**Calculated minimum direct gap and electron affinity for films that contain sulfur**

The table lists minimum direct gap and electron affinity for 18 films that contain sulfur. All values were calculated with LDA in SIESTA 5.4.2. Before these calculations, each structure was relaxed with PBEsol.

```
crystal	crystal structure	film	minimum direct gap (eV)	electron affinity (eV)
LiNbS3(11-20)	R-3	9.2 Å	0.8	5.63
WPbS4(001)	I4_1/a	7.8 Å	0.8	5.22
Ge2TeS(010)	Cm	9.9 Å	0.7	4.29
Hg4TeSeS2(010)	Cm	6.5 Å	1.1	4.23
BiS2(001)	C2/m	4.4 Å	1.4	4.21
GeSnSeS(11-20)	R3m	6.0 Å	0.7	4.18
ZnCd3Se2S2(010)	Cm	8.3 Å	1.9	4.15
Zn4CdS5(11-20)	R3m	5.8 Å	2.6	3.73
Pb2SeS(110)	P4/mmm	12.0 Å	1.0	3.71
Pb5SeS4(11-20)	R-3m	8.4 Å	1.2	3.57
Zn4TeSe2S(11-20)	P3m1	6.0 Å	2.4	3.56
Zn2SeS(11-20)	R3m	7.8 Å	2.5	3.54
NaLiS2(010)	C2/m	4.6 Å	2.0	3.46
Zn5Se2S3(11-20)	R3m	7.7 Å	2.7	3.45
Mg5TeS4(100)	I-4m2	4.1 Å	1.3	3.25
HfSO(001)	P2_13	8.4 Å	2.4	3.17
Zn2TeS(11-20)	R3m	4.0 Å	3.0	2.96
Na2SO4(010)	Fddd	9.8 Å	4.4	2.32
```

Minimum direct gap and electron affinity run in opposite directions, as a rule. A larger minimum direct gap mostly comes with a smaller electron affinity. One exception is Zn4CdS5(11-20). Its minimum direct gap is larger than that of Mg5TeS4(100), 2.6 eV against 1.3 eV. Yet its electron affinity is larger, 3.73 eV against 3.25 eV. At the top for electron affinity stands LiNbS3(11-20), with 5.63 eV. At the bottom stands Na2SO4(010), with 2.32 eV.